Data set on crystals with the rock-salt structure that contain selenium: mean nearest-neighbour distances

This section reports the mean nearest-neighbour distances of 7 crystals with the rock-salt structure that contain selenium. The values were calculated with CP2K, using PBE+D3. Mean atomic masses were derived from the formulas and are not outputs of the calculations.

| crystal | mean atomic mass (u) | mean nearest-neighbour distance (Å) |
|---|---|---|
| BaSe | 108 | 3.33 |
| SrSe | 83 | 3.13 |
| LaSe | 109 | 3.03 |
| CaSe | 60 | 2.97 |
| CdSe | 96 | 2.84 |
| LuSe | 127 | 2.80 |
| MgSe | 52 | 2.73 |

Of the crystals listed, BaSe has the largest mean nearest-neighbour distance, 3.33 Å, and MgSe has the smallest mean nearest-neighbour distance, 2.73 Å. Within this set, the mean nearest-neighbour distance cannot be inferred from the mean atomic mass in any clear way. A steady increase of the mean nearest-neighbour distance is observed on going down the group in MgSe 2.73 Å, CaSe 2.97 Å, SrSe 3.13 Å, BaSe 3.33 Å.